**Calculated defect formation energy, outward shift of the neighbours and maximum shift of a host atom of point defects in crystals that contain tin**

The table lists the defect formation energy, outward shift of the neighbours and maximum shift of a host atom of 8 point defects in crystals that contain tin, calculated with PBEsol in GPAW 26.7.0.

| crystal | crystal structure | defect | defect formation energy (eV) | mean outward shift of neighbours (Å) | max. shift of a host atom (Å) |
|---|---|---|---|---|---|
| SiGe2SnO8 | C2 | Si-on-Ge antisite, cell of 24 atoms | −3.364 | −0.13 | 0.164 |
| Ge3Sn | P3m1 | Ge-on-Sn antisite (site 2 of 2), cell of 32 atoms | −0.133 | −0.11 | 0.125 |
| Ge3Sn3TeSe5 | P3m1 | Sn vacancy (site 1 of 3), cell of 35 atoms | 0.890 | 0.05 | 0.144 |
| SnSb2Te2S2 | – | Sb vacancy (next to 3 S and 3 Te), sheet, cell of 27 atoms | 1.023 | 0.00 | 0.319 |
| Si3SnPbC3 | – | C vacancy (site 1 of 3), sheet, cell of 31 atoms | 2.267 | 0.11 | 0.207 |
| Si4Ge3Sn | P3m1 | Si vacancy (next to 3 Ge and 1 Si), cell of 31 atoms | 2.428 | −0.17 | 0.286 |
| Si7Ge3Sn2 | P3m1 | Ge vacancy (site 1 of 3), cell of 35 atoms | 2.837 | −0.37 | 0.714 |
| Si5SnC6 | P3m1 | Si vacancy (site 2 of 5), cell of 47 atoms | 7.211 | 0.26 | 0.308 |

The largest and smallest values of the maximum shift of a host atom are those of the Ge vacancy in Si7Ge3Sn2 (0.714 Å) and the Ge-on-Sn antisite in Ge3Sn (0.125 Å). In general, the maximum shift of a host atom is larger where the defect formation energy is higher. Contrary to this tendency, the maximum shift of a host atom of the Si vacancy in Si4Ge3Sn (0.286 Å) is smaller than that of the Sb vacancy in SnSb2Te2S2 (0.319 Å), even though the defect formation energy of the Si vacancy in Si4Ge3Sn (2.428 eV) is higher than that of the Sb vacancy in SnSb2Te2S2 (1.023 eV). The defects considered are neutral. Their energies are given with respect to exchange of atoms with the pure elements.